The table below lists the surface energy and mean nearest-neighbour distance of 8 films with (010) faces, all calculated with rigid-ion Morse in LAMMPS.

```
crystal       crystal structure    film  surface energy (J/m²)  mean nearest-neighbour distance (Å)
MgZn3O4(010)               Amm2   4.0 Å                    3.0                                1.900
SiGeO4(010)              Pmn2_1   8.7 Å                    2.1                                1.769
TiSnO4(010)                Cmmm  10.0 Å                    1.9                                1.952
TiSiO4(010)                Cmmm  15.9 Å                    1.7                                1.812
CaAl2O4(010)             P2_1/m   5.7 Å                    1.6                                1.917
SrZnO2(010)                Pnma   5.0 Å                    1.4                                2.056
Li2TiO3(010)               Immm   3.9 Å                    1.2                                1.937
MgZnO2(010)                Pmmn   6.4 Å                    1.1                                2.089
```

If you compare two crystals from the table, the one with the higher surface energy usually has the smaller mean nearest-neighbour distance. Compare TiSnO4(010) with CaAl2O4(010). Although TiSnO4(010) has a higher surface energy (1.9 J/m² versus 1.6 J/m²), its mean nearest-neighbour distance is larger (1.952 Å versus 1.917 Å). Sorted from the highest surface energy to the lowest surface energy, the list starts with MgZn3O4(010) at 3.0 J/m² and ends with MgZnO2(010) at 1.1 J/m².